**Computed volume per atom and density across crystals of two elements**

This table collects 9 crystals of two elements. Their volume per atom and density were calculated with VASP at the r2SCAN level. The mean atomic mass column needs no calculation of its own, since the formula fixes it.

```
crystal            mean atomic mass (u)  volume per atom (Å³)  density (g/cm³)
TiRh (CsCl type)                  75.39                  14.8             8.44
Zr3O (Cu3Au type)                 72.42                  18.3             6.59
ZrN (rock salt)                   52.62                  12.1             7.24
Ta3Si (P4_2/n)                   142.73                  16.8            14.10
MoS2 (P6_3/mmc)                   53.36                  19.0             4.67
KCl (rock salt)                   37.27                  31.2             1.98
AlRu (rock salt)                  64.03                  15.1             7.06
ZrH (P4_2/mmc)                    46.12                  13.1             5.84
K2Br3 (P-3m1)                     63.58                  35.8             2.95
```

As a rule of thumb for this set, the higher the density, the smaller the volume per atom, with some exceptions. An example that goes the other way: the density of Ta3Si (14.10 g/cm³) is higher than that of ZrH (5.84 g/cm³), and still Ta3Si has a larger volume per atom, 16.8 Å³ compared with 13.1 Å³.

The atoms in Ta3Si weigh 142.73 u on average and those in ZrH weigh 46.12 u. That difference is what makes Ta3Si denser, even with its larger volume per atom. The largest volume per atom in this set belongs to K2Br3 (35.8 Å³). The smallest belongs to ZrN (12.1 Å³). If you split the table, the 3 crystals that contain zirconium come to a mean volume per atom of 14.5 Å³, compared with 22.1 Å³ for the rest.